## Point defects in crystals that contain phosphorus and their maximum shift of a host atom, defect formation energy and outward shift of the neighbours

This table collects calculated maximum shift of a host atom, defect formation energy and outward shift of the neighbours for 12 point defects in crystals that contain phosphorus, obtained with PBEsol as implemented in the unnamed plane-wave code.

```
crystal     crystal structure                                                               defect  max. shift of a host atom (Å)  defect formation energy (eV)  mean outward shift of neighbours (Å)
PH4F                   P6_3mc                            H vacancy (next to 1 F), cell of 35 atoms                            1.9                           2.0                                  1.90
AlInP2                 Pmc2_1                                  Al-on-In antisite, cell of 32 atoms                            0.1                          -0.7                                 -0.14
WP2                      C2/m                                    P-on-W antisite, cell of 36 atoms                            0.1                           1.8                                  0.05
KCd4P3                   R-3m  K vacancy, −3% biaxial strain in the (0001) plane, cell of 31 atoms                            0.1                           1.9                                 -0.03
LiNiP2O7                   C2                                   Li-on-P antisite, cell of 33 atoms                            0.8                           7.6                                  0.33
HfP                  P6_3/mmc                                   P-on-Hf antisite, cell of 32 atoms                            0.1                           6.5                                 -0.07
AlIn2SbP2                Imm2                           In vacancy (next to 4 P), cell of 29 atoms                            0.4                           3.6                                 -0.27
AlGa5As3P3                 Cm                            P vacancy (site 2 of 3), cell of 35 atoms                            0.8                           3.3                                 -0.18
Ga6AsP5                  P3m1                    As-on-Ga antisite (site 2 of 6), cell of 36 atoms                            0.1                           2.3                                  0.13
GaInSbP                   R3m           Ga-on-In antisite (next to 1 P and 3 Sb), cell of 32 atoms                            0.2                          -0.4                                 -0.13
Al2Ga4AsP5               Pmm2                     Ga-on-P antisite (site 2 of 5), cell of 48 atoms                            0.1                           2.6                                  0.08
KMgP                   P4/nmm                                          K vacancy, cell of 23 atoms                            0.2                           2.0                                 -0.06
```

In this set of crystals, the outward shift of the neighbours does not follow the defect formation energy in any clear way. At 1.90 Å, the outward shift of the neighbours of the H vacancy in PH4F is the largest in the table, while the In vacancy in AlIn2SbP2 has the smallest, -0.27 Å.

All defects here carry no charge. Their energies refer to atoms exchanged with the pure elements.